Crystals that contain zirconium and their shortest interatomic distances

We calculate the shortest interatomic distances of 15 crystals that contain zirconium with PBEsol in the unnamed plane-wave code, and the following table reports the results. The formula of each crystal fixes its mean atomic mass, so this column is not a computed result.

```
crystal,structure,mean atomic mass (u),shortest distance (Å)
ZrB2,P6/mmm,38,1.822
ZrTiO4,P2_12_12,34,1.884
ZrVF6,Fm-3m,32,2.007
ZrO2,Pca2_1,41,2.035
ZrO2,fluorite,41,2.193
ZrTaC2,R-3m,74,2.232
Zr2PbC,P6_3/mmc,100,2.296
ZrC,rock salt,52,2.334
ZrSi2,Cmcm,49,2.412
Zr2Ni,I4/mcm,80,2.573
ZrGe2,Cmcm,79,2.588
ZrSe2,CdI2 type,83,2.655
ZrRh3,Cu3Au type,100,2.762
ZrIr3,Cu3Au type,167,2.782
ZrSe2,fluorite,83,2.818
```

Among these crystals, ZrSe2 (fluorite) has the largest shortest interatomic distance, 2.818 Å, and ZrB2 the smallest, 1.822 Å. A larger shortest interatomic distance tends to go with a higher mean atomic mass in this table. ZrGe2 and Zr2PbC depart from the trend. With a shortest interatomic distance of 2.588 Å, ZrGe2 exceeds Zr2PbC (2.296 Å), yet the mean atomic mass of ZrGe2, 79 u, is lower than that of Zr2PbC, 100 u. If we separate the 3 crystals that contain oxygen from the rest, their mean shortest interatomic distance is 2.037 Å, against 2.440 Å for the remainder. For ZrIr3 the shortest interatomic distance is 2.782 Å, for ZrSe2 (fluorite) it is 2.818 Å, almost the same. The mean atomic mass, in contrast, differs clearly: 167 u and 83 u.